# Minimum optical phonon frequency, elastic constant C33 and Debye temperature across crystals of space group R-3m

Using UPET with PET-OMat-S, we obtained the minimum optical phonon frequency, elastic constant C33 and Debye temperature of 11 crystals of space group R-3m, listed in the table below.

| crystal | min. optical phonon at Γ (cm⁻¹) | C33 (GPa) | elastic Debye temperature (K) |
|---|---|---|---|
| MnNi2Pt | 70.6 | 297.86 | 345 |
| Ni3Au | 63.7 | 276.28 | 316 |
| Al3Rh | 114.1 | 235.08 | 443 |
| HfNbGe2 | 116.0 | 168.07 | 258 |
| GdYAs2 | 104.1 | 112.55 | 293 |
| Hg2SeS | -116.4 | 86.93 | 176 |
| Sc4Te3 | 61.3 | 85.86 | 255 |
| ZnSnSe2 | -51.0 | 85.06 | 191 |
| Pb5TeS4 | 19.1 | 65.40 | 198 |
| LaTlSe2 | 38.3 | 49.04 | 176 |
| RbBiTe2 | 50.9 | 38.79 | 153 |

Crystals with a higher minimum optical phonon frequency mostly have a higher Debye temperature as well. HfNbGe2 and MnNi2Pt go against this tendency. HfNbGe2 has the higher minimum optical phonon frequency (116.0 cm⁻¹ against 70.6 cm⁻¹), yet its Debye temperature, 258 K, is lower than that of MnNi2Pt, 345 K. No crystal in the table exceeds the minimum optical phonon frequency of HfNbGe2, and none falls below that of Hg2SeS. Imaginary phonon frequencies appear in the table with a minus sign. A structure that has one is not stable in the form computed here.